**Mean nearest-neighbour distance and density computed for crystals that contain gold**

We calculated the mean nearest-neighbour distance and density of 11 crystals that contain gold with PBEsol, using VASP. The results are listed below.

| crystal | structure | mean nearest-neighbour distance (Å) | density (g/cm³) |
|---|---|---|---|
| LuInCuAu | F-43m | 2.8802 | 12.4 |
| In4CuAu | I422 | 2.8101 | 9.8 |
| In3Au | C2/m | 2.8769 | 9.5 |
| CuAuI2 | R3m | 2.6091 | 7.3 |
| Au2C3I | R-3m | 2.1094 | 9.8 |
| MgZnAu2Pt8 | Cm | 2.7384 | 18.5 |
| AlIn3Au2 | Cmmm | 2.7081 | 9.7 |
| NiAgAu2Sn4 | P2/m | 2.6745 | 10.3 |
| NiAu | CsCl type | 2.6056 | 15.6 |
| CaHfAu10 | P6/mmm | 2.7930 | 15.6 |
| AuSe | C2/m | 2.4625 | 10.3 |

Sorting the rows by mean nearest-neighbour distance leaves the density without any recognisable pattern. The mean nearest-neighbour distance hardly separates CuAuI2 (2.6091 Å) from NiAu (2.6056 Å). Their densities, 7.3 g/cm³ and 15.6 g/cm³, are clearly apart. Of all entries, LuInCuAu has the largest mean nearest-neighbour distance (2.8802 Å) and Au2C3I the smallest mean nearest-neighbour distance (2.1094 Å).